Maximum gap near the Fermi level, change in volume per atom and distance to the site's neighbours of point defects in crystals that contain phosphorus

Below you'll find the maximum gap near the Fermi level, change in volume per atom and distance to the site's neighbours of 8 point defects in crystals that contain phosphorus. Everything was calculated in VASP at the PBEsol level.

```
crystal   crystal structure                                               defect  max. gap near the Fermi level (eV)  change in volume (%)  mean distance to neighbours (Å)
TaPO5                  C2/c                           As-doped, cell of 28 atoms                                3.64                   1.8                             1.70
Al3GaP4                  Cc                                              12.5% C                                1.18                  -6.2                             2.01
SrCdPI                 Pmm2                           Hg-doped, cell of 32 atoms                                0.99                   0.4                             2.42
Ga5As3P2                R3m                           Al-doped, cell of 30 atoms                                0.93                   0.1                             2.41
Ga3InP4                 R3m                           As-doped, cell of 32 atoms                                0.83                   0.7                             2.50
GaIn3P4                 R3m                           Cd-doped, cell of 32 atoms                                0.38                  -0.3                             2.51
CaZn2P2                C2/m  12.5% Si, +1.5% biaxial strain in the (11-20) plane                                0.28                  -0.2                             2.44
Ga4As3P                 R3m                           Bi-doped, cell of 32 atoms                                0.22                   2.2                             2.61
```

Distance to the site's neighbours and maximum gap near the Fermi level mostly pull in opposite directions in this table. It doesn't hold for Hg-doped SrCdPI compared with Al-doped Ga5As3P2. Its distance to the site's neighbours is larger (2.42 Å against 2.41 Å), yet its maximum gap near the Fermi level, at 0.99 eV, is larger than that of Al-doped Ga5As3P2, at 0.93 eV. The range of distance to the site's neighbours runs from 1.70 Å for As-doped TaPO5 up to 2.61 Å for Bi-doped Ga4As3P.